Substitution energy and change in volume per atom of lithium-doped crystals

Calculated with r2SCAN+SOC in the unnamed plane-wave code: substitution energy and change in volume per atom for 6 lithium-doped crystals.

| crystal | crystal structure | defect | substitution energy (eV) | change in volume (%) |
|---|---|---|---|---|
| W | bcc | Li-doped, cell of 32 atoms | 1.60 | -0.61 |
| Ba3Al3Ga2 | P6_3/mmc | Li-doped, cell of 32 atoms | 1.41 | 1.05 |
| PbTiO3 | P4mm | Li-doped, cell of 30 atoms | 8.30 | 0.07 |
| AlRu | CsCl type | Li-doped, cell of 32 atoms | 2.70 | -0.34 |
| Ag | P6_3/mmc | Li-doped, cell of 36 atoms | -0.47 | -0.41 |
| Cu2ZnSnSe4 | I-42m | Li-doped, cell of 40 atoms | -1.84 | 0.49 |

Li-doped PbTiO3 has the highest substitution energy at 8.30 eV. Li-doped Cu2ZnSnSe4 has the lowest substitution energy at -1.84 eV. In this set, change in volume per atom does not follow substitution energy in any clear way. The defects are neutral. Their energies are for atoms exchanged with the pure elements.